The table lists 13 crystals that contain cadmium with their elastic constant C44, minimum optical phonon frequency and elastic constant C12. All values were calculated with SevenNet-l3i5 in SevenNet.

```
crystal,structure,C44 (GPa),min. optical phonon at Γ (cm⁻¹),C12 (GPa)
Ga2CdSiO6,P-6m2,17.06,-277,253.2
CdCS3,R-3c,6.23,-26,50.1
Cd2AuPtGe2,R-3m,7.37,20,62.4
Zn5Cd2SeS6,R3m,18.31,26,45.0
ZnCdCuO3,P3m1,12.19,27,102.1
CdTe,wurtzite,10.11,27,31.2
Al2Cd4AuIr,R3m,7.77,30,105.7
MnCd2SeS2,P3m1,10.37,31,45.5
SrCd2F6,P-3m1,35.82,66,65.9
CdGeN2,R3m,43.82,90,88.4
MnCdO2,R-3m,42.35,109,84.8
MgScGa3CdO8,R3m,47.66,111,112.3
Sc3AlCd2O8,R-3m,48.14,115,116.2
```

The largest value of the minimum optical phonon frequency is 115 cm⁻¹, for Sc3AlCd2O8. The smallest is -277 cm⁻¹, for Ga2CdSiO6. Crystals with a higher minimum optical phonon frequency mostly have a higher elastic constant C44 as well. This is a tendency, and exceptions occur. Al2Cd4AuIr and Ga2CdSiO6 form an exception. The minimum optical phonon frequency of Al2Cd4AuIr is 30 cm⁻¹, against -277 cm⁻¹ for Ga2CdSiO6. The elastic constant C44 of Al2Cd4AuIr is 7.77 GPa, which is lower than the 17.06 GPa of Ga2CdSiO6. Negative entries in the phonon table denote imaginary frequencies. An imaginary frequency shows that the structure is not stable in this form.